This table collects calculated Debye temperature and estimated Vickers hardness for 14 crystals of space group Cm. All values come from PET-MAD-S 1.6 calculations carried out in UPET 0.3.1.

```
crystal       elastic Debye temperature (K)  estimated Vickers hardness (GPa)
Al4Sb2AsP                               344                               5.3
GaInP2                                  348                               6.0
Ga2B3N5                                1045                              30.8
Al6Sb5As                                288                               4.4
AlIn3Sb2P2                              253                               4.0
AlGaIn4Sb6                              214                               3.5
AlGaIn4As6                              265                               4.5
AlGaIn4P6                               334                               5.5
Ga7AsP6                                 402                               7.2
Ga3In3Sb2As4                            249                               4.3
Al4Ga2AsN5                              684                              15.2
AlGa2SbP2                               359                               6.1
Si3Ge7                                  367                               6.6
In6PN5                                  349                               7.0
```

On the whole, the estimated Vickers hardness is higher where the Debye temperature is higher. One exception is Al4Sb2AsP: its Debye temperature of 344 K is higher than the 334 K of AlGaIn4P6, but its estimated Vickers hardness, 5.3 GPa, is lower than that of AlGaIn4P6, 5.5 GPa. Of the crystals listed, Ga2B3N5 has the highest estimated Vickers hardness, at 30.8 GPa, and AlGaIn4Sb6 the lowest, at 3.5 GPa.